Net spin moment per atom and density of states near the Fermi level of films that contain vanadium

For 7 films that contain vanadium, the net spin moment per atom and density of states near the Fermi level were calculated with HSE06. The program used was the unnamed code. The table below shows the results. The crystal structures were relaxed beforehand with a different method, PBEsol.

| crystal | film | net moment per atom (μB) | DOS within 0.2 eV of the Fermi level (states/eV per atom) |
|---|---|---|---|
| V4SeO7(110) | 13 Å, Se at the surface | 0.38 | 0.1 |
| Zr2Ti3V10C10(11-20) | 7 Å, Zr at the surface | 0.18 | 0.2 |
| Ti8V4C3O3(110) | 7 Å, V at the surface | 0.45 | 0.3 |
| Ti3V10Mo2C10(11-20) | 7 Å, Mo at the surface | 0.22 | 0.3 |
| NbVIr2(101) | 9 Å, V at the surface | 0.46 | 0.5 |
| Nb3V2Rh5(101) | 11 Å, V at the surface | 0.43 | 0.5 |
| Ta5V3Pd(100) | 10 Å, V at the surface | 0.77 | 0.7 |

In general, the density of states near the Fermi level is higher where the net spin moment per atom is larger, although there are exceptions. V4SeO7(110) and Zr2Ti3V10C10(11-20) do not follow this tendency. V4SeO7(110) has the larger net spin moment per atom (0.38 μB against 0.18 μB), but its density of states near the Fermi level is lower (0.1 states/eV per atom against 0.2 states/eV per atom). Ta5V3Pd(100) has the highest density of states near the Fermi level, 0.7 states/eV per atom. V4SeO7(110) has the lowest, 0.1 states/eV per atom.